Calculated defect formation energy and density of states near the Fermi level for silicon vacancies in crystals that contain carbon

The table lists 11 silicon vacancies in crystals that contain carbon with their defect formation energy and density of states near the Fermi level. We calculated these values with PBE, using SIESTA.

```
crystal      crystal structure                                                                                defect  defect formation energy (eV)  DOS within 0.4 eV of the Fermi level (states/eV per atom)
NbSiC2                  P6_3mc                                                          Si vacancy, cell of 31 atoms                          4.14                                                       0.38
TaSiC2                    P3m1  Si vacancy (site 2 of 2), +1.5% biaxial strain in the (0001) plane, cell of 31 atoms                          5.27                                                       0.29
Si6SnC                     R3m                                  Si vacancy (next to 3 Si and 1 Sn), cell of 31 atoms                          1.15                                                       0.24
Si7C                     P-43m                                            Si vacancy (next to 1 C), cell of 31 atoms                          2.10                                                       0.22
Si4Ge2SnC3                  Cm                                            Si vacancy (site 2 of 4), cell of 29 atoms                         -0.45                                                       0.19
Si2GeC                  P6_3mc                                            Si vacancy (4-fold site), cell of 31 atoms                         -0.61                                                       0.18
Si10SnC                     Cm                                           Si vacancy (site 8 of 10), cell of 23 atoms                          2.53                                                       0.17
Si13C3                      Pm                                           Si vacancy (site 4 of 13), cell of 31 atoms                          0.90                                                       0.17
Si8GeC3                     Cm                                            Si vacancy (site 4 of 8), cell of 35 atoms                         -0.08                                                       0.15
Si7Ge2C5                    Cm                                            Si vacancy (site 7 of 7), cell of 27 atoms                          0.34                                                       0.15
Si3Ge3Sn2C2                 P1                                            Si vacancy (site 3 of 3), cell of 29 atoms                         -0.67                                                       0.12
```

Among these crystals, the defect formation energy is highest for the Si vacancy in TaSiC2 (5.27 eV). It is lowest for the Si vacancy in Si3Ge3Sn2C2 (-0.67 eV). Crystals with a higher density of states near the Fermi level tend to have a higher defect formation energy. The trend is not strict. An exception appears for the Si vacancy in Si2GeC and the Si vacancy in Si7Ge2C5. Their densities of states near the Fermi level are 0.18 states/eV per atom and 0.15 states/eV per atom, so the density of states near the Fermi level of the Si vacancy in Si2GeC is higher. Their defect formation energies are -0.61 eV and 0.34 eV, so the defect formation energy of the Si vacancy in Si2GeC is lower. The trend likewise fails for the Si vacancy in Si4Ge2SnC3 and the Si vacancy in Si10SnC. With 0.19 states/eV per atom against 0.17 states/eV per atom, the Si vacancy in Si4Ge2SnC3 has the higher density of states near the Fermi level. The defect formation energy of the Si vacancy in Si4Ge2SnC3 (-0.45 eV) is still lower than that of the Si vacancy in Si10SnC (2.53 eV).